For 11 point defects in crystals that contain oxygen, the table gives the maximum gap near the Fermi level and maximum atomic spin moment. The values come from calculations with PBEsol, carried out in GPAW.

```
crystal    crystal structure                                                                 defect  max. gap near the Fermi level (eV)  max. spin moment of an atom (μB)
Sc2AlInO6                 R3                                             Sn-doped, cell of 40 atoms                                2.64                               0.2
LaVO4                 P2_1/c                                             Ti-doped, cell of 24 atoms                                3.26                               0.2
Al2CoO4               spinel                                           Co vacancy, cell of 27 atoms                                0.61                               2.8
CsIO3                    R3m                       25% Si, −1.6% biaxial strain in the (0001) plane                                3.27                               0.1
BaSrTi2O6                 Cm                             Ti vacancy (site 1 of 2), cell of 29 atoms                                1.72                               0.4
HfTiO4              P2_12_12                                             Ta-doped, cell of 24 atoms                                2.87                               0.2
SrTiO3                   R3m                                                                14.3% V                                1.46                               0.6
TiO2                I4_1/amd  Ti vacancy, +2.4% biaxial strain in the (001) plane, cell of 23 atoms                                2.03                               0.4
ZnO                 wurtzite                                             As-doped, cell of 36 atoms                                0.27                               0.2
MoO3                       –                                                         8.33% P, sheet                                0.61                               0.3
TiMnO3                   R-3                                           Ti vacancy, cell of 39 atoms                                0.24                               4.1
```

Where the maximum atomic spin moment is larger, the maximum gap near the Fermi level is usually smaller. The tendency does not hold for the Ti vacancy in BaSrTi2O6 and As-doped ZnO. Although the maximum atomic spin moment is larger for the Ti vacancy in BaSrTi2O6, at 0.4 μB compared with 0.2 μB, its maximum gap near the Fermi level of 1.72 eV is larger than the 0.27 eV of As-doped ZnO. Among these crystals, the Ti vacancy in TiMnO3 reaches the largest maximum atomic spin moment. The crystal with the smallest maximum atomic spin moment is CsIO3 with 25% Si.